# Computed electronic permittivity, elastic constant C11, static permittivity and Young's modulus across crystals that contain cadmium

The table lists electronic permittivity, elastic constant C11, static permittivity and Young's modulus for 11 crystals that contain cadmium, all calculated with PBEsol in the unnamed code.

| crystal | structure | electronic relative permittivity | C11 (GPa) | static relative permittivity | Young's modulus (GPa) |
|---|---|---|---|---|---|
| In2CdSiO6 | R-3 | 4.84 | 309.9 | 15 | 185 |
| CdTiO3 | R3c | 6.40 | 297.6 | 41 | 168 |
| La2CdSiO6 | R-3 | 4.93 | 249.6 | 27 | 120 |
| Al4CdAs4S | R3m | 8.89 | 122.5 | 11 | 89 |
| Al4CdAs4Se | R3m | 9.24 | 117.9 | 12 | 86 |
| Be5CdTe6 | P31m | 7.78 | 103.8 | 9 | 83 |
| Zn3CdS4 | P-43m | 6.19 | 97.0 | 9 | 76 |
| RbCdF3 | cubic perovskite | 2.48 | 116.8 | 17 | 64 |
| LiAlCd2Se4 | I-42m | 6.17 | 58.7 | 9 | 43 |
| Al2CdTe4 | P-42m | 8.44 | 50.5 | 11 | 43 |
| MgCdTe2 | I-42d | 6.91 | 48.5 | 10 | 34 |

In crystals whose Young's modulus is higher, the elastic constant C11 is mostly higher. The trend fails for Be5CdTe6 and RbCdF3. Although the Young's modulus of Be5CdTe6 is higher (83 GPa, against 64 GPa), its elastic constant C11 is lower, at 103.8 GPa against 116.8 GPa. Of all entries, In2CdSiO6 shows the highest elastic constant C11 (309.9 GPa) and MgCdTe2 the lowest (48.5 GPa).